For 11 crystals that contain tellurium we calculated the mean nearest-neighbour distance, elastic constant C11 and Debye temperature with PET-OMat-S, using UPET 0.3.1. The results are collected in the table below.

| crystal | mean nearest-neighbour distance (Å) | C11 (GPa) | elastic Debye temperature (K) |
|---|---|---|---|
| HgTe (P3_221) | 2.737 | 20.63 | 103 |
| RbBiTe2 (R-3m) | 3.320 | 45.73 | 153 |
| CdCu2PbTe4 (I-42m) | 2.678 | 53.17 | 154 |
| ZnCd3Te2Se2 (P3m1) | 2.689 | 61.87 | 182 |
| SnTe (rock salt) | 3.202 | 106.90 | 191 |
| Sm2TeS2 (P-3m1) | 2.876 | 85.62 | 213 |
| CdSnTeS (P4/mmm) | 2.886 | 68.94 | 217 |
| MgMnTe2 (P-3m1) | 2.938 | 76.86 | 218 |
| Cd4Te2SeS (P4/mmm) | 2.942 | 93.62 | 221 |
| Zn4Te2SeS (P3m1) | 2.493 | 82.79 | 243 |
| Zn5TeS4 (I-4m2) | 2.404 | 111.01 | 305 |

Of the crystals considered, Zn5TeS4 has the highest elastic constant C11, at 111.01 GPa, whereas HgTe, at 20.63 GPa, has the lowest. Broadly speaking, the Debye temperature follows the elastic constant C11: where one is higher, the other is usually higher. This tendency is not without exceptions. SnTe has a higher elastic constant C11 than MgMnTe2 (106.90 GPa against 76.86 GPa), yet its Debye temperature is lower (191 K against 218 K). Crystals that contain sulfur, of which there are 5, show a mean elastic constant C11 of 88.40 GPa, against 60.86 GPa for the rest of the table.